# Crystals of two elements: density and volume per atom

We calculated the density and volume per atom of 10 crystals of two elements with PET-OMat-S in UPET 0.3.1, and the table summarizes the results. No calculation was needed for the mean atomic mass, since it follows from the formula.

| crystal | density (g/cm³) | volume per atom (Å³) | mean atomic mass (u) |
|---|---|---|---|
| AgW4 (I4/mmm) | 16.93 | 16.54 | 169 |
| Fe5W3 (Im-3m) | 13.22 | 13.04 | 104 |
| CuPd3 (Pmmm) | 10.93 | 14.53 | 96 |
| NbRu (P4/mmm) | 10.00 | 16.10 | 97 |
| GdPd (Cmcm) | 9.34 | 23.43 | 132 |
| V3B2 (P4/mbm) | 5.85 | 9.90 | 35 |
| AgCl (Cmcm) | 5.56 | 21.42 | 72 |
| Mn3S4 (Fd-3m) | 3.73 | 18.62 | 42 |
| Rb2S3 (Cmc2_1) | 2.76 | 32.14 | 53 |
| Sr3Ca (Cu3Au type) | 2.44 | 51.47 | 76 |

- Sr3Ca has the largest volume per atom in the table (51.47 Å³), and V3B2 the smallest (9.90 Å³).
- The density and the volume per atom tend to move in opposite directions here: a higher density usually comes with a smaller volume per atom.
- AgW4 and V3B2 go against this trend. AgW4 has the higher density of the two (16.93 g/cm³ against 5.85 g/cm³), yet its volume per atom (16.54 Å³) is larger than that of V3B2 (9.90 Å³).
- Density is mean atomic mass over volume per atom. For AgW4 the volume per atom is larger than for V3B2, but the mean atomic mass is also larger, 169 u against 35 u, and this is what makes AgW4 the denser crystal.
- Another exception is found for GdPd and Mn3S4. With 9.34 g/cm³, GdPd has a higher density than Mn3S4 with 3.73 g/cm³, while the volume per atom of GdPd (23.43 Å³) is larger than that of Mn3S4 (18.62 Å³).
- The larger volume per atom of GdPd would by itself lower its density. What makes GdPd denser than Mn3S4 is the mass of its atoms: on average 132 u, against 42 u for Mn3S4.